## Calculated band gap and in-plane Young's modulus for sheets that contain aluminium

Here we have 10 sheets that contain aluminium, and the table gives their band gap and in-plane Young's modulus as we calculate them with PBEsol in VASP.

| crystal | band gap (eV) | in-plane Young's modulus (N/m) |
|---|---|---|
| Al2TeS | 0.94 | 67 |
| MgAl2Se4 | 1.28 | 92 |
| Al6Te3Se2S | 1.30 | 64 |
| CaAl2S4 | 1.69 | 97 |
| MgAl2S4 | 2.01 | 109 |
| AlGa2In3Se3S3 | 2.04 | 63 |
| AlInSeS | 2.06 | 63 |
| AlP | 2.30 | 57 |
| AlHSO | 3.37 | 149 |
| AlHO2 | 4.29 | 176 |

In this table, band gap and in-plane Young's modulus don't track each other in any clear way.